# Crystals that contain ruthenium: volume per atom and density

This table gives calculated values of volume per atom and density for 17 crystals that contain ruthenium. The calculations were done with PET-OMat-S in UPET 0.3.1. The mean atomic mass in the table is not a result of the calculations. It follows directly from the chemical formula. It is worth remembering that not all of these crystals need to be makeable, and calculations of this kind cannot tell us which are. Some exist only on paper.

| crystal | volume per atom (Å³) | density (g/cm³) | mean atomic mass (u) |
|---|---|---|---|
| RuBC (P-6m2) | 8.9 | 7.7 | 41 |
| RuMoN2 (R-3m) | 9.8 | 9.5 | 56 |
| Ir2RuWO8 (Cmmm) | 11.2 | 9.9 | 66 |
| HfIrRu2O8 (C2/m) | 11.3 | 8.6 | 58 |
| Ru3O4 (Fd-3m) | 11.5 | 7.5 | 52 |
| CoNi2Ru (F-43m) | 11.9 | 9.7 | 69 |
| CrRu2Si (Heusler) | 12.9 | 9.1 | 71 |
| FeRuBi2O6 (C2/m) | 12.9 | 8.6 | 67 |
| CoRu3 (P-6m2) | 13.1 | 11.5 | 91 |
| Co3Ir4Ru (P2) | 13.2 | 16.5 | 131 |
| Ni3RuSi8 (Pm-3m) | 13.8 | 5.0 | 42 |
| RhRu5 (P-3m1) | 13.8 | 12.2 | 101 |
| Ru3Mo (Imm2) | 14.2 | 11.6 | 100 |
| Ru4Mo3 (R-3m) | 14.7 | 11.2 | 99 |
| TiPtRuW (P4mm) | 15.6 | 14.0 | 132 |
| NbRu (Cmmm) | 16.1 | 10.0 | 97 |
| Hf2NiRu (Heusler) | 16.6 | 12.9 | 129 |

The largest volume per atom in this table is that of Hf2NiRu, 16.6 Å³, while the smallest is that of RuBC, 8.9 Å³. The volume per atom and the mean atomic mass tend to rise together in this table, although not without exception. Not every pair follows this. The mean atomic mass of Ni3RuSi8 (42 u) is lower than that of CoNi2Ru (69 u), even though Ni3RuSi8 has a larger volume per atom, 13.8 Å³ against 11.9 Å³. CoRu3 and Co3Ir4Ru have nearly the same volume per atom (13.1 Å³ and 13.2 Å³), but their mean atomic mass differs clearly: 91 u against 131 u.